Electronic permittivity, Young's modulus and Grüneisen parameter for crystals of space group Fm-3m

This table holds electronic permittivity, Young's modulus and Grüneisen parameter of 8 crystals of space group Fm-3m, all worked out by calculation in VASP with PBEsol.

```
crystal	electronic relative permittivity	Young's modulus (GPa)	Grüneisen parameter at 300 K
Ba2ZrTiO6	5.70	262.27	1.794
Ba2HfTiO6	5.55	272.91	1.723
Ba2ZnMoO6	5.40	165.45	1.845
Ba2TiSnO6	5.31	256.48	1.767
Ba2NbAlO6	4.94	260.90	1.701
Cs2NaInF6	2.38	53.09	1.638
K2MgZnF6	2.22	104.65	1.430
RbKMg2F6	2.17	116.90	1.511
```

On the whole, the Grüneisen parameter is larger where the electronic permittivity is higher. Ba2ZrTiO6 goes against this. Its electronic permittivity is higher than that of Ba2ZnMoO6 (5.70 against 5.40), yet its Grüneisen parameter is smaller (1.794 against 1.845).

The lowest electronic permittivity is that of RbKMg2F6, 2.17. The highest is that of Ba2ZrTiO6, 5.70. Taking the 5 crystals that contain oxygen, the electronic permittivity averages 5.38, against 2.26 for the remainder. Whether every one of these crystals can actually be made is not something these calculations reveal. Some are known only on paper.